The mean nearest-neighbour distance, minimum direct gap and ionisation energy of 8 films that contain germanium were calculated with the unnamed plane-wave code at the r2SCAN level and are collected in the table.

```
crystal	crystal structure	film	mean nearest-neighbour distance (Å)	minimum direct gap (eV)	ionisation energy (eV)
Mg2Ge(110)	antifluorite	9.0 Å	2.71	0.614	3.9
CdGeAsP(11-20)	R3m	10.2 Å	2.41	0.267	5.0
Cu2GeSe2S(100)	Cmc2_1	17.3 Å	2.29	0.544	4.9
Cu2GeS3(100)	Imm2	9.4 Å	2.22	0.411	5.3
GeSn3C2(11-20)	P3m1	3.8 Å	2.16	0.928	4.9
TiGeO4(010)	Cmmm	16.1 Å	1.88	1.506	7.9
Li2GeO3(100)	Cmc2_1	9.7 Å	1.79	4.542	6.5
Ge3N4(0001)	P6_3/m	4.6 Å	1.78	0.760	6.3
```

Crystals with a higher ionisation energy tend to have a smaller mean nearest-neighbour distance. One exception is TiGeO4(010), whose ionisation energy of 7.9 eV is higher than the 6.3 eV of Ge3N4(0001), whilst its mean nearest-neighbour distance, 1.88 Å, is larger than 1.78 Å. The highest ionisation energy belongs to TiGeO4(010) (7.9 eV), the lowest ionisation energy to Mg2Ge(110) (3.9 eV).